Lead-doped crystals: change in volume per atom, distance to the site's neighbours and maximum gap near the Fermi level

Each row gives the change in volume per atom, distance to the site's neighbours and maximum gap near the Fermi level of one of 12 lead-doped crystals, as calculated with PBEsol in VASP 6.6.1.

| crystal | crystal structure | defect | change in volume (%) | mean distance to neighbours (Å) | max. gap near the Fermi level (eV) |
|---|---|---|---|---|---|
| Rb3InS3 | C2/m | Pb-doped, cell of 28 atoms | 1.9 | 2.645 | 1.035 |
| NaScO2 | R-3m | Pb-doped, cell of 28 atoms | 3.6 | 2.327 | 2.143 |
| NbZn2BiN4 | Pm | Pb-doped, −0.75% biaxial strain in the (010) plane, cell of 32 atoms | -0.3 | 2.415 | 0.531 |
| CdCu2SnS4 | I-42m | Pb-doped, cell of 32 atoms | 0.9 | 2.567 | 0.473 |
| TiCoSb | half-Heusler | Pb-doped, cell of 24 atoms | 0.9 | 2.583 | 0.947 |
| Sr2HfSnO6 | C2/m | Pb-doped, cell of 40 atoms | 1.2 | 2.140 | 2.867 |
| GaIn3P4 | Pmm2 | Pb-doped, +1.5% biaxial strain in the (001) plane, cell of 32 atoms | 0.9 | 2.695 | 0.315 |
| AlInAsP | Pmm2 | Pb-doped, cell of 32 atoms | 2.7 | 2.736 | 0.509 |
| Li5NbO5 | C2/m | Pb-doped, cell of 33 atoms | 3.6 | 2.437 | 3.017 |
| K2Sb4S7 | C2/c | Pb-doped, cell of 26 atoms | 0.2 | 2.833 | 0.929 |
| ScAl2InN4 | I-4 | Pb-doped, −1% biaxial strain in the (001) plane, cell of 32 atoms | 1.1 | 2.284 | 1.541 |
| AlIn4P5 | R3m | Pb-doped, cell of 30 atoms | 1.6 | 2.680 | 0.403 |

Crystals with a larger maximum gap near the Fermi level mostly have a smaller distance to the site's neighbours. Compare Pb-doped Rb3InS3 with Pb-doped NbZn2BiN4: maximum gap near the Fermi level 1.035 eV against 0.531 eV, distance to the site's neighbours 2.645 Å against 2.415 Å. The maximum gap near the Fermi level of Pb-doped Rb3InS3 is larger, yet its distance to the site's neighbours is larger.

Pb-doped Li5NbO5 has a larger maximum gap near the Fermi level than Pb-doped ScAl2InN4 (3.017 eV against 1.541 eV), yet a larger distance to the site's neighbours (2.437 Å against 2.284 Å). This pair is a further exception. The 3 crystals that contain oxygen have a mean distance to the site's neighbours of 2.301 Å, the others one of 2.604 Å.